Table of maximum shift of a host atom and outward shift of the neighbours for point defects in crystals that contain germanium

The following table gives maximum shift of a host atom and outward shift of the neighbours for 11 point defects in crystals that contain germanium. The values were obtained with MACE-MPA-0, as implemented in MACE 0.3.16.

| crystal | crystal structure | defect | max. shift of a host atom (Å) | mean outward shift of neighbours (Å) |
|---|---|---|---|---|
| Si2GeC | R3m | C-on-Ge antisite, cell of 28 atoms | 0.38 | -0.38 |
| Si7Ge | Cm | Si-on-Ge antisite, cell of 32 atoms | 0.05 | -0.03 |
| Ge3Sn | P6_3mc | Sn vacancy, cell of 31 atoms | 0.45 | -0.40 |
| Mn2Al2GaGe | P4mm | Mn vacancy, cell of 23 atoms | 0.18 | -0.03 |
| GePb | zinc blende | Ge vacancy, cell of 31 atoms | 0.32 | -0.32 |
| LaAlGe | I4_1md | Al-on-Ge antisite, cell of 30 atoms | 0.03 | 0.00 |
| Si8Ge3Sn | P3m1 | Ge-on-Si antisite (site 3 of 8), cell of 36 atoms | 0.04 | 0.04 |
| TiGe2SnO8 | Cmmm | O vacancy (next to 2 Ge and 1 Ti), cell of 23 atoms | 0.32 | 0.13 |
| ZrGeO4 | I4_1/a | O vacancy, cell of 23 atoms | 0.29 | -0.29 |
| GeBi2Te4 | – | Ge-on-Te antisite (next to 6 Bi), sheet, cell of 28 atoms | 0.27 | -0.14 |
| SiGeO4 | Cmmm | O vacancy (next to 2 Ge and 1 Si), −1.5% biaxial strain in the (001) plane, cell of 23 atoms | 0.17 | -0.07 |

The maximum shift of a host atom ranges from 0.03 Å for the Al-on-Ge antisite in LaAlGe to 0.45 Å for the Sn vacancy in Ge3Sn. Crystals with a larger maximum shift of a host atom mostly have a smaller outward shift of the neighbours. The tendency fails for the O vacancy in TiGe2SnO8 and the O vacancy in SiGeO4. Although the O vacancy in TiGe2SnO8 has the larger maximum shift of a host atom, 0.32 Å against 0.17 Å, its outward shift of the neighbours of 0.13 Å is larger than the -0.07 Å of the O vacancy in SiGeO4.